We calculate band gaps for 8 crystals that contain fluorine with PBEsol, running FLEUR, and list the results below. The structures come from an earlier relaxation with PBE, a different method from the one used here. The mean atomic mass follows from the formula of each crystal and is no output of the calculations.

```json
[
  {"crystal": "SrAgSeF", "structure": "P4/nmm", "mean atomic mass (u)": 73.36, "band gap (eV)": 0.9},
  {"crystal": "LiTl2FeF6", "structure": "P-3m1", "mean atomic mass (u)": 58.55, "band gap (eV)": 1.5},
  {"crystal": "LiAgF2", "structure": "Pmn2_1", "mean atomic mass (u)": 38.20, "band gap (eV)": 1.1},
  {"crystal": "LiAgF2", "structure": "R-3m", "mean atomic mass (u)": 38.20, "band gap (eV)": 1.8},
  {"crystal": "CaCdF4", "structure": "Pmmn", "mean atomic mass (u)": 38.08, "band gap (eV)": 4.0},
  {"crystal": "LiInF4", "structure": "R-3m", "mean atomic mass (u)": 32.96, "band gap (eV)": 3.7},
  {"crystal": "NaZnF3", "structure": "cubic perovskite", "mean atomic mass (u)": 29.07, "band gap (eV)": 3.2},
  {"crystal": "KF", "structure": "rock salt", "mean atomic mass (u)": 29.05, "band gap (eV)": 5.9}
]
```

The band gap is largest for KF (5.9 eV) and smallest for SrAgSeF (0.9 eV). The mean atomic mass and the band gap tend to move in opposite directions: a higher mean atomic mass usually comes with a smaller band gap. Compare CaCdF4 with NaZnF3: the mean atomic mass of CaCdF4 is higher (38.08 u against 29.07 u), and still its band gap is larger, at 4.0 eV against 3.2 eV. Mean band gap: 1.3 eV for the 3 crystals that contain silver, 3.7 eV for all others. A close match in mean atomic mass (29.07 u for NaZnF3, 29.05 u for KF) goes with a clear difference in band gap (3.2 eV against 5.9 eV).